For 9 sheets that contain chlorine, the electron affinity, band gap, ionisation energy and in-plane Young's modulus given below were obtained from PBEsol calculations performed with GPAW.

| crystal | electron affinity (eV) | band gap (eV) | ionisation energy (eV) | in-plane Young's modulus (N/m) |
|---|---|---|---|---|
| CaZnCl4 | 3.69 | 4.2 | 7.91 | 30.1 |
| ZnCdCl4 | 3.62 | 4.1 | 7.75 | 32.8 |
| GaInCl6 | 4.00 | 4.0 | 7.98 | 23.1 |
| InCl3 | 4.15 | 4.0 | 8.13 | 18.3 |
| GaCl3 | 4.01 | 3.9 | 7.90 | 30.9 |
| LiBiCl4 | 4.58 | 2.8 | 7.38 | 18.4 |
| ZnHgCl4 | 4.69 | 2.7 | 7.39 | 22.3 |
| CuCl | 4.05 | 1.4 | 5.42 | 21.3 |
| FeCl3 | 6.71 | 0.3 | 7.00 | 22.9 |

The highest in-plane Young's modulus in the table is that of ZnCdCl4, at 32.8 N/m, whereas InCl3, at 18.3 N/m, has the lowest. Crystals with a higher in-plane Young's modulus tend to have a smaller electron affinity.

Not all crystals follow this pattern. The in-plane Young's modulus is higher for FeCl3 (22.9 N/m) than for InCl3 (18.3 N/m), whereas the electron affinity of FeCl3 (6.71 eV) is larger than that of InCl3 (4.15 eV). A similar in-plane Young's modulus does not imply a similar electron affinity, as GaInCl6 (23.1 N/m, 4.00 eV) and FeCl3 (22.9 N/m, 6.71 eV) show. For the 3 crystals that contain zinc, the mean in-plane Young's modulus amounts to 28.4 N/m. The remaining crystals average 22.5 N/m.